Surface energy and mean nearest-neighbour distance for a set of films with (110) faces that contain platinum

The table below lists the surface energy and mean nearest-neighbour distance of 11 films with (110) faces that contain platinum, calculated with PET-OMAD-S in UPET 0.3.1.

```
crystal        crystal structure    film  surface energy (J/m²)  mean nearest-neighbour distance (Å)
AuPt(110)                 P4/mmm  12.1 Å                    1.6                                2.773
PtIrSiGe(110)             Pmc2_1   9.3 Å                    1.4                                2.409
NbPt2(110)                  Immm   9.1 Å                    2.1                                2.658
PtRhPb4(110)                Cmme   5.1 Å                    0.6                                2.718
PtRh(110)                 P4/mmm  11.6 Å                    2.4                                2.671
LiLu2Pt(110)             Heusler   4.8 Å                    1.1                                2.783
In2Pt(110)          antifluorite   6.8 Å                    1.0                                2.723
PdPt(110)               I4_1/amd   5.6 Å                    2.1                                2.642
AlPt(110)                  P2_13   6.9 Å                    1.8                                2.505
PdPtS2(110)                 Pmm2  15.1 Å                    0.9                                2.283
Cs2PtBr6(110)              Fm-3m  15.6 Å                    0.1                                2.741
```

No clear relation between mean nearest-neighbour distance and surface energy shows up in this table. Of all entries, PtRh(110) has the highest surface energy at 2.4 J/m², while Cs2PtBr6(110) has the lowest at 0.1 J/m².